Results for point defects in crystals that contain titanium: maximum gap near the Fermi level and distance to the site's neighbours

The table lists the maximum gap near the Fermi level and distance to the site's neighbours of 9 point defects in crystals that contain titanium, calculated with PBEsol in VASP.

| crystal | crystal structure | defect | max. gap near the Fermi level (eV) | mean distance to neighbours (Å) |
|---|---|---|---|---|
| TiO2 | P3_121 | Hf-doped, cell of 27 atoms | 3.5 | 1.9343 |
| TiSi6C7 | R3m | 4.76% B | 0.3 | 1.9962 |
| TiSiO4 | Cmmm | Ag-doped, cell of 24 atoms | 0.7 | 2.0426 |
| HfTiO4 | C2/m | 16.7% Bi | 1.8 | 2.2140 |
| TiCoSb | half-Heusler | Pb-doped, cell of 24 atoms | 0.9 | 2.5830 |
| TiPtSn | half-Heusler | Hf-doped, cell of 24 atoms | 0.8 | 2.6955 |
| PbTiO3 | P4mm | Ba-doped, cell of 30 atoms | 1.8 | 2.7635 |
| Ti2AlNi2Sb | R3m | Y-doped, cell of 24 atoms | 0.4 | 2.8289 |
| Sr2TiO4 | I4/mmm | 12.5% Se | 1.8 | 2.9607 |

The largest maximum gap near the Fermi level belongs to Hf-doped TiO2 and the smallest maximum gap near the Fermi level to TiSi6C7 with 4.76% B. Sorting by maximum gap near the Fermi level leaves the distance to the site's neighbours without a recognizable pattern. The 5 crystals that contain oxygen have a mean maximum gap near the Fermi level of 1.9 eV. For the others, the mean is 0.6 eV.